**Computed lattice parameter a, Poisson's ratio and elastic constant C12 of crystals with the Heusler structure**

The table lists the lattice parameter a, Poisson's ratio and elastic constant C12 of 12 crystals with the Heusler structure, calculated with MACE-MPA-0 in MACE.

```json
[
  {"crystal": "RbLi2Sb", "a (Å)": 7.3722, "Poisson's ratio": 0.358, "C12 (GPa)": 12.78},
  {"crystal": "VMn2Al", "a (Å)": 5.7957, "Poisson's ratio": 0.290, "C12 (GPa)": 129.06},
  {"crystal": "LiAg2Sn", "a (Å)": 6.6510, "Poisson's ratio": 0.386, "C12 (GPa)": 57.06},
  {"crystal": "TiAlRu2", "a (Å)": 6.1093, "Poisson's ratio": 0.276, "C12 (GPa)": 101.96},
  {"crystal": "LiNi2Sn", "a (Å)": 5.9947, "Poisson's ratio": 0.356, "C12 (GPa)": 105.15},
  {"crystal": "ZrCdCu2", "a (Å)": 6.4254, "Poisson's ratio": 0.305, "C12 (GPa)": 94.12},
  {"crystal": "NbAlFe2", "a (Å)": 5.9254, "Poisson's ratio": 0.267, "C12 (GPa)": 160.13},
  {"crystal": "V2MnSi", "a (Å)": 5.7665, "Poisson's ratio": 0.444, "C12 (GPa)": 170.83},
  {"crystal": "NbNiMo2", "a (Å)": 6.2212, "Poisson's ratio": 0.431, "C12 (GPa)": 225.25},
  {"crystal": "LiTaRu2", "a (Å)": 6.1274, "Poisson's ratio": 0.294, "C12 (GPa)": 104.26},
  {"crystal": "Lu2MgGa", "a (Å)": 7.1832, "Poisson's ratio": 0.277, "C12 (GPa)": 45.05},
  {"crystal": "TiFe2C", "a (Å)": 5.3233, "Poisson's ratio": 0.442, "C12 (GPa)": 339.41}
]
```

Where the lattice parameter a is larger, the elastic constant C12 is usually lower. The trend does not hold for NbNiMo2 and VMn2Al. Although the lattice parameter a of NbNiMo2 is larger (6.2212 Å compared with 5.7957 Å), its elastic constant C12 is higher, at 225.25 GPa against 129.06 GPa. RbLi2Sb has the largest lattice parameter a in the table, and TiFe2C has the smallest lattice parameter a.